Crystals of three elements: Fermi velocity, elastic constant C44 and volume per atom

The data set contains 14 crystals of three elements. For each, the Fermi velocity, elastic constant C44 and volume per atom were calculated with PBEsol, using VASP.

| crystal | mean Fermi velocity (×10⁵ m/s) | C44 (GPa) | volume per atom (Å³) |
|---|---|---|---|
| InNi2Sb (Heusler) | 4.73 | 6 | 15.648 |
| SrAlSn (P-6m2) | 6.54 | 30 | 28.227 |
| CdCoO2 (P-4m2) | 1.65 | 18 | 13.427 |
| HfInAu2 (Heusler) | 7.96 | 62 | 18.677 |
| AlCoAg (I4mm) | 4.26 | 87 | 13.389 |
| Li2GaAu (F-43m) | 10.32 | 60 | 14.451 |
| Fe2SbTe (P-6m2) | 3.40 | 84 | 16.826 |
| Na2InSn (F-43m) | 6.74 | 8 | 25.669 |
| VMoC (R3m) | 3.58 | 0 | 11.500 |
| WSiGe (I4mm) | 5.00 | 176 | 14.142 |
| AgPdSn2 (P-3m1) | 9.90 | 48 | 20.994 |
| HgPbS2 (P4/mmm) | 7.20 | 17 | 22.973 |
| SrCrO2 (P4/mmm) | 2.23 | 69 | 13.248 |
| LiSnPb2 (Heusler) | 7.96 | 11 | 26.196 |

The values of the elastic constant C44 and of the volume per atom appear unrelated across these crystals. WSiGe shows the highest elastic constant C44 in the set, 176 GPa, while VMoC shows the lowest, 0 GPa.